The table lists the surface energy and mean nearest-neighbour distance of 10 films that contain scandium, calculated with PET-OMAD-S in UPET 0.3.1.

```
crystal         crystal structure    film  surface energy (J/m²)  mean nearest-neighbour distance (Å)
Sc3AlN4(010)                 C2/m   4.6 Å                   3.00                               2.0214
ScAu2(001)                 I4/mmm   8.8 Å                   1.56                               2.8453
ScTaO4(001)                  P2/c  10.2 Å                   1.43                               1.9273
Sc2ZnPt(110)              Heusler   6.9 Å                   1.27                               2.7535
ScAlAs2(11-20)               R-3m   5.7 Å                   1.19                               2.5775
ScAl2GaN4(110)               P4mm   6.4 Å                   1.11                               2.0150
YSc3InN5(010)                Imm2   9.2 Å                   1.09                               2.2158
Sc2ZnPb(110)               P4/mmm   4.9 Å                   0.89                               2.8164
Sc2SeS2(100)                I-4m2   5.7 Å                   0.57                               2.4251
Sc2GeTe4(100)               I-4m2   5.8 Å                   0.24                               2.7583
```

The data give no clear sign that the mean nearest-neighbour distance depends on the surface energy. The 3 crystals that contain aluminium have a mean surface energy of 1.77 J/m², compared with 1.01 J/m² for the others.